This table summarises the bulk modulus, mean nearest-neighbour distance and estimated Vickers hardness of 12 elemental crystals. The values are not measured but were calculated with MACE-MPA-0 in MACE 0.3.16.

\begin{tabular}{lrrr}
\hline
crystal & bulk modulus (GPa) & mean nearest-neighbour distance (Å) & estimated Vickers hardness (GPa) \\
\hline
C (Ia-3) & 387.2 & 1.458 & 79.03 \\
C (R-3) & 420.6 & 1.488 & 68.51 \\
C (P4\_32\_12) & 441.9 & 1.549 & 67.33 \\
C (diamond) & 358.8 & 1.549 & 60.59 \\
Si (P6\_3/mmc) & 86.5 & 2.368 & 8.02 \\
Si (Ia-3) & 67.0 & 2.330 & 7.55 \\
Si (diamond) & 86.3 & 2.367 & 7.42 \\
Ge (diamond) & 73.4 & 2.476 & 6.40 \\
Si (Cmcm) & 72.5 & 2.347 & 6.22 \\
Ge (P4\_32\_12) & 64.1 & 2.519 & 5.52 \\
Ge (R-3) & 65.8 & 2.505 & 4.73 \\
Sn (diamond) & 36.2 & 2.854 & 1.62 \\
\hline
\end{tabular}

The bulk modulus ranges from 36.2 GPa for Sn to 441.9 GPa for C (P4_32_12). The estimated Vickers hardness and the bulk modulus rise together in most cases, though not in every pair of crystals. C (Ia-3) departs from this trend. Its estimated Vickers hardness is higher than that of C (P4_32_12) (79.03 GPa against 67.33 GPa), yet its bulk modulus is lower (387.2 GPa against 441.9 GPa). Another such case is that of Si (Ia-3) and Ge (diamond). The estimated Vickers hardness of Si (Ia-3), 7.55 GPa, is higher than that of Ge (diamond), 6.40 GPa, whereas the bulk modulus of Si (Ia-3) (67.0 GPa) is lower than that of Ge (diamond) (73.4 GPa). Separating out the 4 crystals that contain carbon gives a mean bulk modulus of 402.1 GPa for this group and 69.0 GPa for the others.